For 8 crystals that contain ruthenium, volume per atom and density of states near the Fermi level were calculated with LDA in GPAW 26.7.0 and are tabulated below. Unlike the other columns, the mean atomic mass follows from the formula alone.

| crystal | structure | volume per atom (Å³) | DOS within 0.2 eV of the Fermi level (states/eV per atom) | mean atomic mass (u) |
|---|---|---|---|---|
| TaRu2N3 | P-6m2 | 10.004 | 0.961 | 70.9 |
| Co2Ru | Amm2 | 10.990 | 1.280 | 73.0 |
| AlGaNiRu | P4mm | 12.294 | 0.343 | 64.1 |
| Al2CoRu | P2_1 | 12.525 | 0.791 | 53.5 |
| AlGaRu2 | Heusler | 13.013 | 0.797 | 74.7 |
| TaNbRu6 | P4/mmm | 13.954 | 1.105 | 110.0 |
| TaRu3 | Cu3Au type | 14.007 | 1.059 | 121.0 |
| AgRu | CsCl type | 14.542 | 1.363 | 104.5 |

AgRu shows the largest volume per atom here (14.542 Å³), while TaRu2N3 shows the smallest (10.004 Å³). A higher mean atomic mass mostly goes with a larger volume per atom. Compared with Al2CoRu, TaRu2N3 has a higher mean atomic mass (70.9 u, 53.5 u) and still a smaller volume per atom (10.004 Å³, 12.525 Å³).